Calculated ionisation energy, minimum direct gap and electron affinity of films with (100) faces

Here 11 films with (100) faces are set side by side by their ionisation energy, minimum direct gap and electron affinity. Every value was computed with PBE using VASP 6.6.1. The geometry of each crystal came from an earlier relaxation with r2SCAN, a method other than the one used for the values here.

```
crystal        crystal structure              film  ionisation energy (eV)  minimum direct gap (eV)  electron affinity (eV)
PbSbS2Br(100)               C2/m            20.5 Å                     5.0                      0.7                    4.27
AlIn2As3(100)              I-4m2            10.5 Å                     4.9                      0.9                    4.11
In3SbAsP(100)               Imm2             8.7 Å                     4.7                      0.6                    4.05
MgHg2Te3(100)              I-4m2             6.9 Å                     5.1                      1.0                    4.02
GaAlN2(100)                P-4m2             4.7 Å                     5.3                      1.5                    3.91
Si2Ge3Sn(100)              I-4m2   8.1 Å, H-capped                     4.3                      0.8                    3.48
SiSn(100)                   Imm2   8.4 Å, H-capped                     4.5                      1.1                    3.42
SiGe2(100)                  C2/m  11.9 Å, H-capped                     4.3                      1.0                    3.37
SnPb2Se3(100)               Immm             4.3 Å                     4.7                      1.6                    3.30
SiGe5(100)                 I-4m2   8.0 Å, H-capped                     4.4                      1.2                    3.24
ZrO2(100)               P4_2/nmc             9.0 Å                     5.1                      3.1                    2.09
```

- As a rule, crystals with a larger minimum direct gap here have a smaller electron affinity, though the pattern is not without exceptions.
- The trend does not always hold. GaAlN2(100) has a larger minimum direct gap than SiGe2(100) (1.5 eV against 1.0 eV), yet its electron affinity is larger: 3.91 eV compared with 3.37 eV.
- The largest minimum direct gap in the table belongs to ZrO2(100), at 3.1 eV, while In3SbAsP(100) sits at the other end with 0.6 eV.